Calculated values of formation energy, density, mean nearest-neighbour distance and density of states near the Fermi level are reported here for 10 crystals that contain molybdenum. They were obtained with VASP at the r2SCAN level.

| crystal | formation energy (eV/atom) | density (g/cm³) | mean nearest-neighbour distance (Å) | DOS within 0.2 eV of the Fermi level (states/eV per atom) |
|---|---|---|---|---|
| NiMo2 (P-3m1) | 0.319 | 9.78 | 2.652 | 1.1 |
| ReMo3 (P4/mmm) | 0.017 | 12.73 | 2.718 | 0.8 |
| Ni5IrWMo (Amm2) | -0.079 | 13.02 | 2.518 | 0.7 |
| Nb2Ru3MoSi3 (Amm2) | -0.594 | 8.54 | 2.498 | 0.7 |
| WMo (Cmmm) | -0.002 | 14.66 | 2.739 | 0.5 |
| Ta2WMoP4 (Pmm2) | -0.756 | 10.53 | 2.478 | 0.4 |
| Hf2MoCN2 (P-3m1) | -1.169 | 12.05 | 2.234 | 0.4 |
| Al2FeCo4Mo (R-3m) | -0.332 | 7.64 | 2.461 | 0.3 |
| W2MoSi4Ge2 (Fmm2) | -0.198 | 9.53 | 2.596 | 0.1 |
| W2MoSi5Ge (Cm) | -0.275 | 9.12 | 2.589 | 0.1 |

Across the table, the formation energy is highest for NiMo2 (0.319 eV/atom) and lowest for Hf2MoCN2 (-1.169 eV/atom). In most cases, a crystal whose mean nearest-neighbour distance is larger also has a formation energy that is higher. A comparison of WMo and NiMo2 runs against this tendency. WMo has the larger mean nearest-neighbour distance of the two (2.739 Å against 2.652 Å), while its formation energy (-0.002 eV/atom) is lower than that of NiMo2 (0.319 eV/atom).